**Crystals of space group Imma that contain oxygen: band gap, density, effective electron mass and lattice parameter a**

Each row of the table is one of 7 crystals of space group Imma that contain oxygen. The columns hold band gap, density, effective electron mass and lattice parameter a. These were obtained from calculations with r2SCAN in VASP 6.6.1.

```
crystal	band gap (eV)	density (g/cm³)	electron mass (mₑ)	a (Å)
LaAlO3	4.2	6.5	0.62	5.36
Zn2SnO4	1.5	6.4	0.24	6.01
AlInO3	2.5	6.3	0.31	5.25
ZnCdSiO4	2.3	5.9	0.30	5.92
ZnAlInO4	2.8	5.8	0.28	5.91
YAlO3	4.9	5.4	0.77	5.20
LiPTeO6	2.6	4.2	0.52	6.35
```

- The largest band gap in the table is that of YAlO3, 4.9 eV. The smallest is that of Zn2SnO4, 1.5 eV.
- In this table, a larger band gap tends to go with a larger effective electron mass. The tendency has exceptions.
- Compare ZnAlInO4 with AlInO3. The band gap is 2.8 eV for ZnAlInO4 and 2.5 eV for AlInO3, so it is larger for ZnAlInO4. The effective electron mass is 0.28 mₑ for ZnAlInO4 and 0.31 mₑ for AlInO3, which is smaller for ZnAlInO4.
- Of the crystals in the table, 4 contain aluminium. Their mean band gap is 3.6 eV. For the rest the mean is 2.1 eV.